### Calculated lattice parameters a of crystals with the zinc-blende structure

Calculations with WC in Quantum ESPRESSO supply the lattice parameters a of the 9 crystals with the zinc-blende structure gathered in the following table. The mean atomic mass is given by the chemical formula alone and was not calculated.

| crystal | mean atomic mass (u) | a (Å) |
|---|---|---|
| InSb | 118.3 | 6.515 |
| HgS | 116.3 | 5.895 |
| GaSb | 95.7 | 6.103 |
| AlSb | 74.4 | 6.156 |
| CdS | 72.2 | 5.828 |
| ZnSe | 72.2 | 5.628 |
| SnC | 65.4 | 5.040 |
| ZnS | 48.7 | 5.366 |
| FeN | 34.9 | 4.182 |

Broadly, the lattice parameter a and the mean atomic mass move in the same direction: the larger the one, the higher the other, with some exceptions. Against this tendency, AlSb has a larger lattice parameter a than HgS (6.156 Å against 5.895 Å) but a lower mean atomic mass (74.4 u against 116.3 u). The lattice parameter a shows no consistent trend across the series AlSb 6.156 Å, GaSb 6.103 Å, InSb 6.515 Å.